The table lists maximum gap near the Fermi level and maximum atomic spin moment for 10 point defects in crystals that contain aluminium, calculated with PBEsol in SIESTA. All crystal structures had been relaxed with PBE before these calculations.

```
crystal      crystal structure                                                                  defect  max. gap near the Fermi level (eV)  max. spin moment of an atom (μB)
Y2AlGa2InN6                 P1                               Y vacancy (site 1 of 2), cell of 35 atoms                                1.45                             0.754
AlIn3O6                     R3                              In vacancy (site 2 of 3), cell of 39 atoms                                1.36                             0.488
AlN                  rock salt                                             N vacancy, cell of 31 atoms                                3.17                             0.096
NaAlO2                    R-3m  Na vacancy, +1.2% biaxial strain in the (0001) plane, cell of 27 atoms                                4.44                             0.107
AlGaO3                    C2/m                                                                16.7% Zn                                2.70                             0.202
AlGaIn2N4                 P3m1                                            Ga vacancy, cell of 31 atoms                                0.38                             0.610
Al2O3                     R-3c                                               P-doped, cell of 40 atoms                                2.42                             0.594
AlAs               zinc blende                                     Al-on-As antisite, cell of 54 atoms                                0.47                             0.587
ScAl2InO6                   R3                                              Cd-doped, cell of 40 atoms                                2.88                             0.089
ZnAl2Se4                   I-4                                            Zn vacancy, cell of 34 atoms                                1.98                             0.345
```

A larger maximum gap near the Fermi level generally goes with a smaller maximum atomic spin moment here, though not in every case. The tendency fails for the Y vacancy in Y2AlGa2InN6 compared with the Al-on-As antisite in AlAs. Its maximum gap near the Fermi level is larger (1.45 eV against 0.47 eV), but its maximum atomic spin moment is larger (0.754 μB against 0.587 μB). Likewise, the Na vacancy in NaAlO2 has a larger maximum gap near the Fermi level than Cd-doped ScAl2InO6 (4.44 eV vs. 2.88 eV), while its maximum atomic spin moment is larger (0.107 μB vs. 0.089 μB). No crystal in the table exceeds the Y vacancy in Y2AlGa2InN6 in maximum atomic spin moment (0.754 μB), and none falls below Cd-doped ScAl2InO6 (0.089 μB).